We calculated volume per atom and density for 18 crystals that contain tantalum with PBE, using GPAW 26.7.0, and put the results in the table below. The mean atomic mass is fixed by the formula alone and isn't an output of the calculations.

```
crystal	mean atomic mass (u)	volume per atom (Å³)	density (g/cm³)
Ta2NbSi2C5 (Imm2)	57	10.31	9.2
Sr2TiTaO6 (Fm-3m)	50	12.90	6.4
TaSi3C4 (P-43m)	39	11.59	5.6
TaMo5N6 (P-6m2)	62	10.29	10.0
Ta10Si3Ge3 (Fmm2)	132	16.45	13.3
TiTaCo2Si2 (P2_1/m)	67	13.22	8.4
Ti2TaNbSi2Ge2 (Pmm2)	71	15.95	7.4
SrLaTaZnO6 (F-43m)	57	13.14	7.2
TaAl6Cu2Mo2 (Cm)	60	15.06	6.6
Ta2NbO6 (P-3m1)	61	10.36	9.8
Ta5VN3 (Cm)	111	13.06	14.1
ZrTaAlC (P-6m2)	78	15.73	8.2
TaRe2Mo2P5 (Amm2)	90	14.70	10.2
Ta2Nb2Al10CuAg (I4/mmm)	62	16.26	6.3
TaRu3 (Cu3Au type)	121	14.77	13.6
HfTaVC3 (P3m1)	74	10.96	11.3
K2TaNbO6 (P4/mmm)	45	13.03	5.7
Ta6GaGe (Pm-3)	154	17.45	14.6
```

Of all the crystals listed, Ta6GaGe comes out with the highest density, 14.6 g/cm³, while TaSi3C4 has the lowest, 5.6 g/cm³. There's a general trend here: the higher the density, the higher the mean atomic mass, more or less. One exception is Ta2NbSi2C5 against Ta2Nb2Al10CuAg: Ta2NbSi2C5 has the higher density (9.2 g/cm³ versus 6.3 g/cm³), but its mean atomic mass is lower, 57 u versus 62 u. So Ta2Nb2Al10CuAg has the heavier atoms and still the lower density. The reason is space: its atoms take up 16.26 Å³ each, against 10.31 Å³ for Ta2NbSi2C5. Averaged over the 3 crystals that contain germanium, density comes to 11.8 g/cm³. For all the others it's 8.8 g/cm³.